So we have 12 crystals that contain tin. For each, the table shows the Fermi velocity, density and mean nearest-neighbour distance, calculated with LDA. The code was VASP 6.6.1.

| crystal | structure | mean Fermi velocity (×10⁵ m/s) | density (g/cm³) | mean nearest-neighbour distance (Å) |
|---|---|---|---|---|
| Ni3Sn | Fm-3m | 5.083 | 10.1 | 2.509 |
| LuPd2Sn | Heusler | 5.598 | 11.9 | 2.842 |
| Au2PdSn | Heusler | 7.687 | 15.0 | 2.811 |
| PdSnSb2 | R3m | 7.153 | 6.7 | 2.628 |
| SnC | rock salt | 6.550 | 8.2 | 2.362 |
| TiSnN2 | R-3m | 2.732 | 6.9 | 2.194 |
| LiScAuSn | F-43m | 4.042 | 8.7 | 2.838 |
| SiGeSn2 | R3m | 4.761 | 5.2 | 2.559 |
| Cu2AuSn | P-6m2 | 9.767 | 11.0 | 2.491 |
| Ti2SiSn | P-6m2 | 3.901 | 6.0 | 2.657 |
| Pt3Sn | Cu3Au type | 3.175 | 18.4 | 2.820 |
| GeSn | R-3m | 5.355 | 5.6 | 2.544 |

- What about the Fermi velocity and the density? In this table I don't see a clear link between them.
- There are 3 crystals here that contain gold. On average their Fermi velocity is 7.165 ×10⁵ m/s, against 4.923 ×10⁵ m/s for the remaining ones.
- The Fermi velocity runs from 2.732 ×10⁵ m/s for TiSnN2 up to 9.767 ×10⁵ m/s for Cu2AuSn.

Measured volumes are usually slightly larger than those from LDA. So the LDA densities are slightly too high.